### Computed maximum zone-centre phonon frequency without LO shift, Debye temperature, shear modulus and bulk modulus for crystals that contain bismuth

For 15 crystals that contain bismuth, the maximum zone-centre phonon frequency without LO shift, Debye temperature, shear modulus and bulk modulus were calculated with SevenNet-0 using SevenNet. The results are tabulated below.

```
crystal               max. phonon at Γ, no LO shift (cm⁻¹)  elastic Debye temperature (K)  shear modulus (GPa)  bulk modulus (GPa)
La4BiSb (I4mm)                                       106.7                         147.72                 14.7                  52
InBi (zinc blende)                                   115.9                         121.61                 10.3                  33
Ba2SrCaAg4Bi4 (C2/m)                                 121.5                         141.80                 13.2                  33
YRuBi (half-Heusler)                                 136.4                         195.19                 25.8                  84
Th2BiPTe2 (P-4m2)                                    186.7                         166.72                 21.4                  71
MgHgBi (P4/nmm)                                      190.4                          87.42                  5.4                  38
NaTi4BiO8 (R3m)                                      521.2                         325.81                 26.4                 122
NaBiO3 (C2/m)                                        529.0                         268.57                 24.2                  52
ScRuBi2O6 (R3)                                       586.4                         292.25                 35.5                  88
ScFeBi2O6 (R3)                                       596.4                         319.52                 39.8                  79
Sc2FeBiO6 (R3)                                       608.8                         436.01                 54.7                 144
Li2NbBiO6 (R-3)                                      694.7                         458.52                 58.0                  93
BiSbO4 (P2_1/c)                                      729.1                         282.73                 31.6                  80
Bi2SeO6 (Ccce)                                       796.3                         269.32                 29.0                 100
NbSi2BiO8 (I-4m2)                                    996.8                         453.39                 53.7                 183
```

The mean bulk modulus was 105 GPa for the 9 crystals that contain oxygen and 52 GPa for all other entries. A higher bulk modulus tended to go with a higher Debye temperature. Bi2SeO6 (bulk modulus 100 GPa, Debye temperature 269.32 K) and ScFeBi2O6 (bulk modulus 79 GPa, Debye temperature 319.52 K) did not fit: the crystal with the higher bulk modulus had the lower Debye temperature.